For 12 crystals of space group Cmmm, the density and mean nearest-neighbour distance were calculated with PBE using GPAW, and the results are collected in the following table.

```
crystal     density (g/cm³)  mean nearest-neighbour distance (Å)
LaNiPt4                14.9                                 2.70
HfTa2NbC4              12.3                                 2.25
TiTa2Co9               11.0                                 2.54
Al3Rh2Ir                9.7                                 2.60
HfSnO4                  7.9                                 2.09
Zr2InCdNi               7.8                                 2.68
Zn2SeO                  5.2                                 2.13
CoNi2RuSi8              5.1                                 2.35
Co2NiSi6                4.9                                 2.32
TiAl8CuRh2              4.1                                 2.59
Cs4HBr2F                3.9                                 3.17
Ca3MgF8                 3.1                                 2.27
```

In this table, the mean nearest-neighbour distance and the density show no clear relation to each other. A similar mean nearest-neighbour distance does not guarantee a similar density. For HfTa2NbC4 the two values are 2.25 Å and 12.3 g/cm³, and for Ca3MgF8 they are 2.27 Å and 3.1 g/cm³.